**Crystals of space group I-4m2: calculated elastic constant C33 and Debye temperature**

Calculations with LDA in VASP supplied the elastic constant C33 and Debye temperature shown here for 12 crystals of space group I-4m2.

| crystal | C33 (GPa) | elastic Debye temperature (K) |
|---|---|---|
| Mg2CdHg2Te5 | 52 | 157.7 |
| Zn3Te2Se | 82 | 244.2 |
| Si2Pb3C | 86 | 211.8 |
| Si5Sn | 137 | 469.0 |
| Si2Ge3C | 180 | 487.6 |
| LuTaO4 | 215 | 332.3 |
| ZrGeO4 | 274 | 480.1 |
| HfGeO4 | 278 | 427.4 |
| TiSi2C3 | 336 | 729.1 |
| Hf2SiSnO8 | 473 | 455.9 |
| LuTaSi2O8 | 514 | 594.2 |
| ScTaSi2O8 | 516 | 697.4 |

Among all entries, ScTaSi2O8 shows the highest elastic constant C33 (516 GPa) and Mg2CdHg2Te5 the lowest (52 GPa). In general, a higher Debye temperature goes with a higher elastic constant C33 in this table. Si2Ge3C and HfGeO4 run against this tendency: Si2Ge3C has the higher Debye temperature of the two (487.6 K against 427.4 K), yet its elastic constant C33 is lower (180 GPa against 278 GPa).